Table: band gap, ionisation energy and electron affinity for films with (11-20) faces

Below are 14 films with (11-20) faces with their band gap, ionisation energy and electron affinity, each calculated in VASP using HSE03. The geometries are those relaxed beforehand with r2SCAN.

```
crystal            crystal structure   film  band gap (eV)  ionisation energy (eV)  electron affinity (eV)
MgZnO2(11-20)                    R3m  4.8 Å          3.308                   6.375                   3.067
Cd2HgTeS2(11-20)                P3m1  4.3 Å          2.483                   6.010                   3.527
AlGaIn3P5(11-20)                 R3m  8.1 Å          1.900                   5.695                   3.795
Ga5Sb2As2P(11-20)                R3m  4.1 Å          1.826                   5.438                   3.612
CdHgSeS(11-20)                   R3m  6.4 Å          1.782                   6.029                   4.247
SnPb4TeS4(11-20)                 R3m  4.2 Å          1.747                   4.813                   3.065
Cd2PCl(11-20)                   P3m1  6.4 Å          1.720                   5.684                   3.964
ZnHgTeSe(11-20)                 P3m1  8.6 Å          1.699                   5.856                   4.158
SnPb4Te3S2(11-20)               R-3m  4.4 Å          1.643                   5.013                   3.369
Hg2TeSe(11-20)                   R3m  6.9 Å          1.170                   5.451                   4.280
InSb(11-20)                 wurtzite  6.9 Å          1.101                   5.208                   4.107
Al3GaInP5(11-20)                 R3m  5.9 Å          1.041                   5.878                   4.837
GeC5(11-20)                     P3m1  8.3 Å          0.984                   5.158                   4.174
Ge4SnTe4Se(11-20)                R3m  6.3 Å          0.908                   5.165                   4.258
```

The largest band gap belongs to MgZnO2(11-20) (3.308 eV), the smallest to Ge4SnTe4Se(11-20) (0.908 eV). Sorting by band gap roughly reverses the order by electron affinity: the larger the band gap, the smaller the electron affinity, on the whole. Compare CdHgSeS(11-20) with SnPb4Te3S2(11-20): the band gap of CdHgSeS(11-20) is larger at 1.782 eV (against 1.643 eV), but its electron affinity of 4.247 eV is larger than the 3.369 eV of SnPb4Te3S2(11-20). A further exception involves Cd2HgTeS2(11-20) and SnPb4TeS4(11-20). Of the two, Cd2HgTeS2(11-20) has the larger band gap (2.483 eV versus 1.747 eV) and yet the larger electron affinity (3.527 eV versus 3.065 eV). With almost equal band gaps (1.747 eV and 1.720 eV), SnPb4TeS4(11-20) and Cd2PCl(11-20) still differ clearly in electron affinity: 3.065 eV against 3.964 eV.